### Computed effective hole mass, elastic constant C11, Poisson's ratio and Young's modulus for crystals that contain tellurium

Calculations with LDA, carried out in Quantum ESPRESSO 7.5, provided the effective hole mass, elastic constant C11, Poisson's ratio and Young's modulus of the 10 crystals that contain tellurium given in the table.

| crystal | hole mass (mₑ) | C11 (GPa) | Poisson's ratio | Young's modulus (GPa) |
|---|---|---|---|---|
| Zn4Te3Se (P-43m) | 0.2 | 81.60 | 0.304 | 70.21 |
| ZnTe (zinc blende) | 0.2 | 79.62 | 0.302 | 67.92 |
| MoTeSe (P-6m2) | 0.7 | 167.74 | 0.196 | 93.30 |
| LiSbTe2 (R-3m) | 0.5 | 76.74 | 0.246 | 58.85 |
| GaInCdTe4 (I-4) | 0.2 | 51.42 | 0.274 | 47.88 |
| BeCd2Te2Se (P3m1) | 0.2 | 61.01 | 0.374 | 38.06 |
| MgTe (wurtzite) | 0.4 | 55.70 | 0.364 | 31.84 |
| BaTe (rock salt) | 0.3 | 88.31 | 0.271 | 48.78 |
| MgCd2Te2Se (P3m1) | 0.2 | 71.82 | 0.353 | 40.46 |
| Be2TeSe (I-42d) | 0.4 | 120.74 | 0.225 | 120.89 |

In general, a higher Young's modulus is accompanied by a higher elastic constant C11. An exception to this trend is ZnTe: its Young's modulus is higher than that of BaTe (67.92 GPa vs 48.78 GPa), yet its elastic constant C11 is lower (79.62 GPa vs 88.31 GPa). A further exception is found for GaInCdTe4 and BeCd2Te2Se: GaInCdTe4 has the higher Young's modulus of the two (47.88 GPa against 38.06 GPa), yet its elastic constant C11 (51.42 GPa) is lower than that of BeCd2Te2Se (61.01 GPa). The mean elastic constant C11 amounts to 61.42 GPa for the 3 crystals that contain cadmium and to 95.78 GPa for all other crystals in the table.